I calculated the outward shift of the neighbours and maximum shift of a host atom of 9 point defects in crystals that contain zinc with Stillinger-Weber, using LAMMPS 22 Jul 2025, and collected the results in the following table.

| crystal | crystal structure | defect | mean outward shift of neighbours (Å) | max. shift of a host atom (Å) |
|---|---|---|---|---|
| ZnCd3SeS3 | R3m | Cd-on-Zn antisite, cell of 32 atoms | 0.1 | 0.115 |
| ZnCd2TeSe2 | P3m1 | Zn-on-Te antisite, cell of 24 atoms | -0.1 | 0.056 |
| Zn3Cd3TeSe3S2 | P31m | Cd vacancy, cell of 35 atoms | -0.1 | 0.195 |
| ZnTe | zinc blende | Zn-on-Te antisite, cell of 32 atoms | -0.1 | 0.072 |
| HgZnTe2 | P6_3mc | Zn-on-Hg antisite, cell of 32 atoms | -0.1 | 0.130 |
| Zn4Te3S | P-43m | Zn vacancy, cell of 31 atoms | -0.2 | 0.359 |
| Zn3CdHgS5 | R3m | Zn vacancy (site 1 of 3), cell of 29 atoms | -0.3 | 0.355 |
| ZnCd3S4 | P3m1 | Cd vacancy (site 2 of 3), −2.4% biaxial strain in the (0001) plane, cell of 31 atoms | -0.4 | 0.516 |
| ZnCdHgTe3 | P3m1 | Cd vacancy, cell of 23 atoms | -0.5 | 0.706 |

I found that a larger maximum shift of a host atom usually went together with a smaller outward shift of the neighbours. This did not hold for the Cd-on-Zn antisite in ZnCd3SeS3 and the Zn-on-Te antisite in ZnCd2TeSe2. The maximum shift of a host atom of the Cd-on-Zn antisite in ZnCd3SeS3 was larger, 0.115 Å against 0.056 Å, yet its outward shift of the neighbours was larger, 0.1 Å against -0.1 Å. Splitting the table into the 3 crystals that contain selenium and the rest gave a mean maximum shift of a host atom of 0.122 Å for the first group and 0.356 Å for the second. The Cd vacancy in ZnCdHgTe3 had the largest maximum shift of a host atom of all the crystals, 0.706 Å, whereas the maximum shift of a host atom of the Zn-on-Te antisite in ZnCd2TeSe2 was the smallest, 0.056 Å.